Calculated values (PET-OMat-S, UPET) of the elastic constant C12 and formation energy are tabulated for 18 crystals of space group P-6 that contain nitrogen. Unlike the other columns, the mean atomic mass is fixed by the formula.

```
crystal      C12 (GPa)  formation energy (eV/atom)  mean atomic mass (u)
V3Al3N8            142                       -0.91                  24.7
TiCrN2             212                       -0.83                  32.0
ZrCrN2             165                       -0.89                  42.8
V3In3N8            102                       -0.23                  43.5
ZrVRuN3            194                       -0.41                  47.5
Ge3Sn3N8            68                        0.12                  49.0
ZrMoN2             203                       -1.03                  53.8
Hf3Ge3N8           130                       -0.75                  61.8
TiTaN2             177                       -1.35                  64.2
HfCrN2             205                       -0.92                  64.6
TiTa2Nb2WN6        212                       -1.05                  72.0
HfNbN2             177                       -1.36                  74.9
TaNbCN             201                       -0.70                  75.0
Ta2VN3             212                       -1.07                  75.8
TaMoN2             282                       -0.81                  76.2
TaRuCN             269                        0.10                  77.0
ZrHf2W3N6          217                       -1.08                  90.3
TaWCN              254                       -0.39                  97.7
```

Where the mean atomic mass is higher, the elastic constant C12 is mostly higher too. Against the tendency, the elastic constant C12 of TiTaN2 is lower than that of TiCrN2 (177 GPa against 212 GPa), although TiTaN2 has the higher mean atomic mass (64.2 u against 32.0 u). HfNbN2 and ZrMoN2 likewise depart from the tendency. The mean atomic mass of HfNbN2 is higher (74.9 u against 53.8 u), but its elastic constant C12, at 177 GPa, is lower than the 203 GPa of ZrMoN2.